The table gives ionisation energy, electron affinity and minimum direct gap of 8 films that contain oxygen. These are calculated values, obtained with PBE+D3 in SIESTA.

```
crystal	crystal structure	film	ionisation energy (eV)	electron affinity (eV)	minimum direct gap (eV)
ZnSnO3(100)	C2/m	12.6 Å	6.122	5.638	0.51
CdO(110)	zinc blende	9.0 Å	5.614	4.976	0.64
SnSiO4(010)	Cmmm	9.7 Å	6.972	6.035	0.99
In2O3(0001)	R-3c	4.8 Å	5.705	4.470	1.23
ZnO(10-10)	wurtzite	5.6 Å	6.030	4.496	1.53
LaSbO4(001)	Pbcn	7.7 Å	6.156	4.318	1.84
MgO(001)	rock salt	12.6 Å	5.098	1.137	3.96
La2O3(0001)	P-3m1	6.0 Å	5.521	1.460	4.11
```

The minimum direct gap ranges from 0.51 eV for ZnSnO3(100) to 4.11 eV for La2O3(0001). In most cases, a larger electron affinity goes with a smaller minimum direct gap. SnSiO4(010) and ZnSnO3(100) go against this. SnSiO4(010) has the larger electron affinity (6.035 eV against 5.638 eV), yet its minimum direct gap is larger: 0.99 eV against 0.51 eV.